The table below summarises the maximum atomic spin moment and maximum gap near the Fermi level of 6 point defects in crystals that contain silicon. All values were obtained from revPBE calculations performed in Quantum ESPRESSO. The geometries used here were obtained from earlier relaxations with PBE.

| crystal | crystal structure | defect | max. spin moment of an atom (μB) | max. gap near the Fermi level (eV) |
|---|---|---|---|---|
| Si3Ge3N8 | P31c | N vacancy (next to 3 Si), cell of 27 atoms | 0.0 | 2.2 |
| SiC2N4 | Pn-3m | Al-doped, cell of 28 atoms | 0.2 | 3.1 |
| SnSiO4 | C222_1 | Sb-doped, cell of 24 atoms | 0.2 | 1.4 |
| SiGeN2O | Cm | 25% Bi | 0.3 | 2.4 |
| Mg4SiGeO8 | P3m1 | Mg vacancy (site 2 of 2), cell of 27 atoms | 0.3 | 3.7 |
| Si3GeO8 | C2 | 12.5% N | 0.6 | 3.2 |

The largest maximum gap near the Fermi level in the table belongs to the Mg vacancy in Mg4SiGeO8 (3.7 eV), and the smallest to Sb-doped SnSiO4 (1.4 eV). In broad terms, the maximum atomic spin moment tends to be larger where the maximum gap near the Fermi level is larger. One exception is the N vacancy in Si3Ge3N8 relative to Sb-doped SnSiO4. The maximum gap near the Fermi level is 2.2 eV for the N vacancy in Si3Ge3N8 and 1.4 eV for Sb-doped SnSiO4, but the maximum atomic spin moment of the N vacancy in Si3Ge3N8, 0.0 μB, is smaller than the 0.2 μB of Sb-doped SnSiO4.